For 6 crystals of space group Cmm2 that contain molybdenum, density, lattice parameter c and formation energy were calculated with PBE using the unnamed code. The results are given below. Unlike the other columns, the mean atomic mass does not come from the calculations but from the formula.

```
crystal      mean atomic mass (u)  density (g/cm³)   c (Å)  formation energy (eV/atom)
HfTi2MoO8                   41.51             6.03  6.1336                     -2.7741
ZrFe3Mo3Si6                 55.01             6.33  8.1282                     -0.3423
ZrFe3Mo3Ge6                 75.57             8.09  8.4123                     -0.1960
TaWMo2                     139.17            14.09  9.0137                     -0.0644
NbWMo2                     117.16            11.88  9.0629                     -0.0539
ZrFe3Mo3Sn6                 96.84             8.68  9.1980                     -0.0198
```

The lattice parameter c ranges from 6.1336 Å for HfTi2MoO8 to 9.1980 Å for ZrFe3Mo3Sn6. Formation energy and lattice parameter c place the crystals in the same order, with no exceptions. The densities here come from PBE, which usually gives slightly larger volumes than measured and therefore slightly lower densities. Some of these crystals exist only on paper, and calculations of this kind cannot show whether all of them can be made.